**Crystals of three elements compared by density and mean nearest-neighbour distance**

Below are density and mean nearest-neighbour distance of 13 crystals of three elements. None of the values is measured. They were computed in the unnamed plane-wave code with PBEsol. Unlike the other columns, the mean atomic mass is taken from the formula.

```
crystal	density (g/cm³)	mean nearest-neighbour distance (Å)	mean atomic mass (u)
Al2CuB6 (R-3m)	4.007	1.94	20.3
Si5GeC6 (P3m1)	3.727	1.89	23.8
Li2CoCl4 (Cmmm)	2.812	2.43	30.7
HfGeO4 (P-3m1)	3.471	1.80	52.5
Cu5BrCl4 (I4/mmm)	5.513	2.45	53.9
LuNbS4 (I4_1/a)	5.159	2.37	66.0
TaNbC2 (Cm)	11.264	2.21	74.5
BaFe2As2 (I4/mmm)	7.047	2.50	79.8
Al2HgSn (Cm)	7.410	2.81	93.3
NiPd2Sn (P4/mmm)	11.032	2.75	97.6
YAuSn (P6_3mc)	9.823	2.84	134.9
AuBi2Sb2 (Aea2)	10.378	2.88	171.7
TiAu7Pt (Imm2)	17.993	2.76	180.2
```

For mean nearest-neighbour distance, AuBi2Sb2 leads with 2.88 Å. HfGeO4 comes last with 1.80 Å. The mean atomic mass and the mean nearest-neighbour distance tend to rise together. Crystals with a higher mean atomic mass mostly have a larger mean nearest-neighbour distance. HfGeO4 goes against this trend. Its mean atomic mass is higher than that of Al2CuB6, 52.5 u against 20.3 u. Yet its mean nearest-neighbour distance is smaller, 1.80 Å against 1.94 Å.